### Crystals of three elements: calculated density of states near the Fermi level and mean nearest-neighbour distance

Using PBEsol as implemented in VASP 6.6.1, we computed the density of states near the Fermi level and mean nearest-neighbour distance of 9 crystals of three elements. The table below summarizes these values.

```
crystal           DOS within 0.2 eV of the Fermi level (states/eV per atom)  mean nearest-neighbour distance (Å)
TiTa2Ru3 (P-3m1)                                                        1.1                                2.672
AlCuPt6 (P4/mmm)                                                        0.9                                2.727
NbTeO (Pmn2_1)                                                          0.6                                2.288
Al3NiCu2 (Fmm2)                                                         0.4                                2.418
Ti2Nb3N5 (C2/m)                                                         0.4                                2.128
Ga2PN (P4/mmm)                                                          0.4                                2.363
HfNb3N4 (P-6m2)                                                         0.2                                2.195
Sr3Cd2O5 (Immm)                                                         0.1                                2.268
ZrZnH6 (R-3m)                                                           0.1                                1.874
```

In general, the density of states near the Fermi level is higher where the mean nearest-neighbour distance is larger, although the trend is not strict. An exception is Al3NiCu2: its mean nearest-neighbour distance is larger than that of NbTeO (2.418 Å against 2.288 Å), yet its density of states near the Fermi level is lower (0.4 states/eV per atom against 0.6 states/eV per atom). Sr3Cd2O5 and Ti2Nb3N5 likewise do not follow the pattern: with a mean nearest-neighbour distance of 2.268 Å, Sr3Cd2O5 lies above Ti2Nb3N5 at 2.128 Å, but the density of states near the Fermi level of Sr3Cd2O5, 0.1 states/eV per atom, is lower than the 0.4 states/eV per atom found for Ti2Nb3N5. The mean nearest-neighbour distance of NbTeO (2.288 Å) is close to that of Sr3Cd2O5 (2.268 Å), whereas their density of states near the Fermi level is clearly different (0.6 states/eV per atom and 0.1 states/eV per atom).